Below are 12 point defects in crystals that contain scandium. Their outward shift of the neighbours and defect formation energy were calculated with PET-OMat-S. The program was UPET 0.3.1.

```
crystal   crystal structure                                             defect  mean outward shift of neighbours (Å)  defect formation energy (eV)
Sc2InN3               P-3m1         Sc vacancy (site 1 of 2), cell of 35 atoms                                  0.16                         8.651
ScGa3O6                  R3                Ga-on-Sc antisite, cell of 40 atoms                                 −0.07                         4.167
YSc2InN4              I-4m2   Y-on-Sc antisite (site 1 of 2), cell of 32 atoms                                  0.07                         0.398
LaScH4                 R-3m          H vacancy (4-fold site), cell of 23 atoms                                  0.04                         1.216
YScInN3                Imm2                Sc-on-In antisite, cell of 30 atoms                                 −0.07                        −4.361
Sc4AlN5                C2/m         Sc vacancy (site 1 of 2), cell of 29 atoms                                  0.13                         8.861
ScZr                   P3m1  Zr-on-Sc antisite (site 3 of 5), cell of 40 atoms                                 −0.01                        −0.079
ScNbSi4              I4/mmm                       Nb vacancy, cell of 23 atoms                                 −0.03                         2.183
ScP               rock salt                       Sc vacancy, cell of 31 atoms                                  0.02                         6.096
ScIn2N3              Cmc2_1                       Sc vacancy, cell of 23 atoms                                  0.28                         9.565
YSc2N3                P-3m1         Sc vacancy (site 2 of 3), cell of 35 atoms                                  0.18                         9.184
Sc3InN4                Fmmm                       In vacancy, cell of 31 atoms                                  0.08                         4.280
```

No crystal in the table has a defect formation energy above that of the Sc vacancy in ScIn2N3, which is 9.565 eV. No crystal has one below that of the Sc-on-In antisite in YScInN3, which is −4.361 eV. The defect formation energy and the outward shift of the neighbours tend to rise together. There may be exceptions. The tendency does not hold for the Ga-on-Sc antisite in ScGa3O6 and the Y-on-Sc antisite in YSc2InN4. The defect formation energy of the Ga-on-Sc antisite in ScGa3O6 is 4.167 eV, that of the Y-on-Sc antisite in YSc2InN4 is 0.398 eV. The outward shift of the neighbours of the Ga-on-Sc antisite in ScGa3O6 is −0.07 Å, that of the Y-on-Sc antisite in YSc2InN4 is 0.07 Å, so it is smaller for the Ga-on-Sc antisite in ScGa3O6.

The defects are neutral. Their energies are for atoms exchanged with the pure elements.